The table contains 7 crystals that contain barium together with their density of states near the Fermi level, net spin moment per atom and maximum atomic orbital moment, which were calculated with PBEsol+SOC in VASP. All crystals had first been relaxed with r2SCAN, and these structures were then used for the calculations.

\begin{tabular}{lrrrr}
\hline
crystal & structure & DOS within 0.2 eV of the Fermi level (states/eV per atom) & net moment per atom (μB) & max. orbital moment of an atom (μB) \\
\hline
BaCoF6 & R-3m & 0.827 & 0.12 & 0.233 \\
BaNi3O4 & Cmmm & 0.563 & 0.25 & 0.084 \\
Ba2Fe2Se2Br2O & I4/mmm & 0.525 & 0.87 & 0.073 \\
Ba2Fe2Se2OF2 & I4/mmm & 0.353 & 0.89 & 0.069 \\
BaCu3O4 & Cmmm & 0.323 & 0.06 & 0.011 \\
Ba2TiRuO6 & P4/mmm & 0.379 & 0.08 & 0.011 \\
BaRuO3 & cubic perovskite & 0.612 & 0.31 & 0.009 \\
\hline
\end{tabular}

I looked for a link between net spin moment per atom and density of states near the Fermi level but found none that was clear in these data. The largest net spin moment per atom in the table was found for Ba2Fe2Se2OF2, at 0.89 μB, while the smallest net spin moment per atom was that of BaCu3O4, at 0.06 μB.